**Density, formation energy and maximum atomic spin moment across a set of crystals that contain iron**

The table below lists the density, formation energy and maximum atomic spin moment of 6 crystals that contain iron, all calculated with PBEsol in the unnamed code.

```
crystal       structure  density (g/cm³)  formation energy (eV/atom)  max. spin moment of an atom (μB)
FeCu2Se2S          P3m1            5.885                      -0.130                               2.6
FeCu               R-3m            8.873                       0.163                               2.3
Mn2FeCo2Ni7          Pm            9.025                      -0.048                               2.8
Fe3Ni4Pd3Pt2       P2/m           12.134                      -0.095                               3.1
Fe3N4             Fd-3m            6.161                       0.026                               1.4
MnFe2Co8Pt         Pmm2           10.535                       0.015                               2.6
```

Of the crystals listed, Fe3Ni4Pd3Pt2 has the largest maximum atomic spin moment (3.1 μB), while the smallest maximum atomic spin moment belongs to Fe3N4 (1.4 μB). Sorting the crystals by maximum atomic spin moment reveals a general tendency for the formation energy to be lower where the maximum atomic spin moment is larger. A counterexample is provided by Mn2FeCo2Ni7, whose maximum atomic spin moment of 2.8 μB is larger than the 2.6 μB of FeCu2Se2S, while its formation energy of -0.048 eV/atom is higher than that of FeCu2Se2S, which is -0.130 eV/atom.